**Crystals of space group C2/m compared by mean nearest-neighbour distance and density**

UPET calculations at the PET-OMAD-S level gave the mean nearest-neighbour distance and density of 9 crystals of space group C2/m shown in the table. Values of the mean atomic mass follow from the composition and were not obtained from the calculations.

| crystal | mean nearest-neighbour distance (Å) | density (g/cm³) | mean atomic mass (u) |
|---|---|---|---|
| Al3Cu2AgO6 | 1.8860 | 5.6 | 34.33 |
| Y2Sc4AlN7 | 2.2118 | 4.9 | 34.48 |
| Al3Ga | 2.8344 | 3.8 | 37.67 |
| Li2HfO3 | 1.9732 | 6.4 | 40.06 |
| Nb8CN7 | 2.1868 | 8.4 | 53.33 |
| TaZnCdN3 | 2.1062 | 9.7 | 66.79 |
| CaZnAg | 2.7759 | 5.6 | 71.11 |
| Ag2Pd3Sn | 2.7394 | 11.3 | 108.95 |
| IrRu2 | 2.6272 | 16.1 | 131.45 |

With 16.1 g/cm³, IrRu2 has the highest density in the table, while Al3Ga has the lowest, 3.8 g/cm³. A higher density usually goes together with a higher mean atomic mass in this table. The trend is broken by Al3Cu2AgO6 and Al3Ga. With 5.6 g/cm³, Al3Cu2AgO6 has a higher density than Al3Ga with 3.8 g/cm³, but the mean atomic mass of Al3Cu2AgO6 (34.33 u) is lower than that of Al3Ga (37.67 u). Al3Ga is the less dense of the two even though its atoms are heavier. The reason is that they take up more room: the volume per atom is 16.359 Å³ for Al3Ga against 10.261 Å³ for Al3Cu2AgO6. The same kind of exception occurs for Nb8CN7 and CaZnAg. Although Nb8CN7 has the higher density of the two (8.4 g/cm³ against 5.6 g/cm³), its mean atomic mass is lower: 53.33 u against 71.11 u. The lower density of CaZnAg compared with Nb8CN7 follows from the room its atoms occupy, 21.113 Å³ per atom against 10.496 Å³. This outweighs their higher mean mass.